### Calculated minimum optical phonon frequency and lattice parameter a of crystals with the Heusler structure that contain indium

Set out below are the minimum optical phonon frequency and lattice parameter a of 7 crystals with the Heusler structure that contain indium. Every value was calculated with GPAW, using PBE.

```
crystal  min. optical phonon at Γ (cm⁻¹)  a (Å)
CaInAu2                            54.60  7.062
YInAu2                             67.10  7.000
LuInAu2                            69.87  6.933
LiInAg2                            84.39  6.634
Mg2MnIn                            99.55  6.832
LuInCu2                           110.80  6.568
Li2AlIn                           135.12  6.545
```

The lattice parameter a and the minimum optical phonon frequency broadly move in opposite directions: where the one is larger, the other is usually lower. Compare Mg2MnIn with LiInAg2: the lattice parameter a is larger for Mg2MnIn (6.832 Å, against 6.634 Å), whereas the minimum optical phonon frequency is higher (99.55 cm⁻¹, against 84.39 cm⁻¹). The extremes of minimum optical phonon frequency are found in Li2AlIn (135.12 cm⁻¹) and CaInAu2 (54.60 cm⁻¹).